### Calculated change in volume per atom and distance to the site's neighbours of point defects in crystals that contain potassium

The table below gives the change in volume per atom and distance to the site's neighbours of 9 point defects in crystals that contain potassium, calculated with PBEsol in SIESTA.

```
crystal   crystal structure                                           defect  change in volume (%)  mean distance to neighbours (Å)
RbKNb2O6               Amm2                                          16.7% N                 21.42                            2.001
KBr                    R-3m  25% Ba, −2.4% biaxial strain in the (111) plane                  3.88                            3.315
K2S            antifluorite                       Cl-doped, cell of 24 atoms                  2.94                            3.353
KN3                  I4/mcm                                          16.7% O                  1.98                            2.221
KBi2            cubic Laves                       Cs-doped, cell of 24 atoms                  0.95                            4.006
KGa2In2              I4/mmm                                           10% Al                  0.31                            2.796
KLaSiS4              P2_1/m                        Y-doped, cell of 28 atoms                 −1.06                            2.786
KNbO3                   R3m                                          14.3% W                 −1.62                            1.940
KBrO3                   R3m                                           25% Ba                 −4.84                            2.900
```

I see no clear relation between the distance to the site's neighbours and the change in volume per atom in this table. Of the crystals in the table, RbKNb2O6 with 16.7% N has the largest change in volume per atom, at 21.42 %, and KBrO3 with 25% Ba has the smallest change in volume per atom, at −4.84 %.